This table reports the bulk modulus, band gap and elastic constant C13 of 10 crystals of three elements, calculated with WC using SIESTA.

```
crystal,structure,bulk modulus (GPa),band gap (eV),C13 (GPa)
MgGeN2,R3m,127.8,0.0,54
TlCuTe2,P-4m2,43.9,0.0,38
YScN2,P4/mmm,179.3,0.0,89
Y2ZnRh,P4/mmm,88.7,0.0,67
Y2AuO4,I4/mmm,150.4,0.0,43
AlGa2Sb3,I-4m2,52.9,0.4,39
ScInN2,P4/mmm,188.7,0.5,123
LaH2F,P6/mmm,57.6,2.3,8
ScGaO3,R-3c,161.3,3.0,99
Mg3ZnO4,R-3m,160.3,3.3,79
```

The lowest elastic constant C13 is found for LaH2F (8 GPa), the highest elastic constant C13 for ScInN2 (123 GPa). In most cases, a higher elastic constant C13 goes together with a higher bulk modulus.

An exception is Y2ZnRh: its elastic constant C13 (67 GPa) is higher than that of Y2AuO4 (43 GPa), yet its bulk modulus, 88.7 GPa, is lower than that of Y2AuO4 (150.4 GPa). The 3 crystals that contain scandium have a mean elastic constant C13 of 104 GPa, compared with 47 GPa for the rest.